### Crystals of three elements, calculated band gaps

For 16 crystals of three elements, GPAW 26.7.0 calculations at the HSE06@PBE level give the band gaps shown below. The geometries come from an earlier relaxation with PBE. The mean atomic mass is not a calculated result. It follows from the formula.

```
crystal,structure,mean atomic mass (u),band gap (eV)
Cs3KBr4,Im-3m,94.68,4.99
NaNbO3,R3c,32.78,4.69
RbIO4,I4_1/a,46.06,4.57
Al2GaN3,Cm,27.62,4.47
Si2GeN4,spinel,26.40,4.42
CsRbCl8,Pc,50.20,3.85
Si5SnC6,P31m,27.60,3.35
CsAu2Cl3,Cmcm,105.53,2.89
Rb2PdCl6,Fm-3m,54.45,2.53
LiBiO3,R-3,52.78,2.45
Zr3GeO8,P-4m2,39.52,2.23
ZnCd3S4,Pmm2,66.36,2.09
InAlN2,Pm,42.45,1.89
Li4AsH,I4_1/a,17.28,1.57
Pb3Se2S,P-3m1,135.27,0.77
Si6GeSn,P-42m,44.98,0.66
```

The band gap is largest for Cs3KBr4, at 4.99 eV, and smallest for Si6GeSn, at 0.66 eV. Here band gap says little about mean atomic mass.